For 11 films with (010) faces that contain cobalt, the maximum atomic spin moment, mean nearest-neighbour distance, density of states near the Fermi level and surface energy have been calculated with PBE, using VASP 6.6.1. The results are collected in the table below.

| crystal | crystal structure | film | max. spin moment of an atom (μB) | mean nearest-neighbour distance (Å) | DOS within 0.2 eV of the Fermi level (states/eV per atom) | surface energy (J/m²) |
|---|---|---|---|---|---|---|
| FeCo2Pt3(010) | C2/m | 3.8 Å | 3.15 | 2.51 | 1.170 | 2.06 |
| Fe3Co2Ni(010) | Cmmm | 11.7 Å | 2.93 | 2.43 | 0.991 | 2.30 |
| Fe3CoNi2(010) | C2/m | 3.6 Å | 2.90 | 2.42 | 1.376 | 2.32 |
| FeCo(010) | Cmmm | 4.0 Å | 2.83 | 2.39 | 0.858 | 2.19 |
| Fe3Co(010) | Cmmm | 8.1 Å | 2.75 | 2.42 | 0.890 | 2.34 |
| FeCoB(010) | Pbcm | 5.0 Å | 2.65 | 1.97 | 1.058 | 3.09 |
| Co2Rh(010) | Immm | 7.2 Å | 1.93 | 2.48 | 1.385 | 2.29 |
| Co4Pd(010) | Immm | 7.1 Å | 1.90 | 2.42 | 1.240 | 2.19 |
| CoNiCuSn(010) | P2_1/m | 8.6 Å | 1.54 | 2.52 | 0.982 | 1.15 |
| Co2Si(010) | Pnma | 5.6 Å | 1.19 | 2.31 | 1.020 | 2.32 |
| Al3CoNi2(010) | Cmmm | 12.3 Å | 0.00 | 2.46 | 0.574 | 1.59 |

The table shows a tendency for the surface energy to decrease as the mean nearest-neighbour distance increases, though not without exceptions. This does not hold for Fe3Co2Ni(010) and FeCo(010). The mean nearest-neighbour distance is 2.43 Å for Fe3Co2Ni(010) and 2.39 Å for FeCo(010), while the surface energy is 2.30 J/m² and 2.19 J/m², so the surface energy of Fe3Co2Ni(010) is higher. Taking separately the 4 crystals that contain nickel, one obtains a mean surface energy of 1.84 J/m². The other crystals give a mean of 2.35 J/m².